Results for crystals that contain germanium: density and mean nearest-neighbour distance

Calculated density and mean nearest-neighbour distance (method MACE-MPA-0, code MACE) are tabulated for 13 crystals that contain germanium.

| crystal | structure | density (g/cm³) | mean nearest-neighbour distance (Å) |
|---|---|---|---|
| SiGeO4 | I-4 | 2.802 | 1.657 |
| MgBe3Ge4P8 | C2 | 3.252 | 2.234 |
| Hf2SiGeO8 | P3m1 | 3.344 | 1.775 |
| Al4Ga4Si3GeO20 | P1 | 3.794 | 1.745 |
| Ge2N2O | Cmc2_1 | 4.441 | 1.804 |
| Mg6ZnGeSe8 | C2/m | 4.518 | 2.745 |
| SiGeO4 | Cmmm | 5.139 | 1.825 |
| Ti2MoSi4Ge2 | C222 | 5.716 | 2.561 |
| WGe2SnO8 | Cmm2 | 7.170 | 1.951 |
| HfTiGeO6 | P3m1 | 7.399 | 2.041 |
| Ni3PdSi2Ge2 | Pm | 7.432 | 2.357 |
| HfMoGe | I4mm | 11.001 | 2.779 |
| Ta3Ge | Pm-3n | 15.339 | 2.629 |

Across the table, mean nearest-neighbour distance and density largely rise together. The trend does not hold for Mg6ZnGeSe8 compared with HfTiGeO6. With a mean nearest-neighbour distance of 2.745 Å against 2.041 Å, Mg6ZnGeSe8 still has the lower density, 4.518 g/cm³ against 7.399 g/cm³.

Ta3Ge has the highest density in the table (15.339 g/cm³), and SiGeO4 (I-4) has the lowest density (2.802 g/cm³). Mg6ZnGeSe8 and HfMoGe are close in mean nearest-neighbour distance, at 2.745 Å and 2.779 Å, yet their density differs markedly, 4.518 g/cm³ for Mg6ZnGeSe8 and 11.001 g/cm³ for HfMoGe.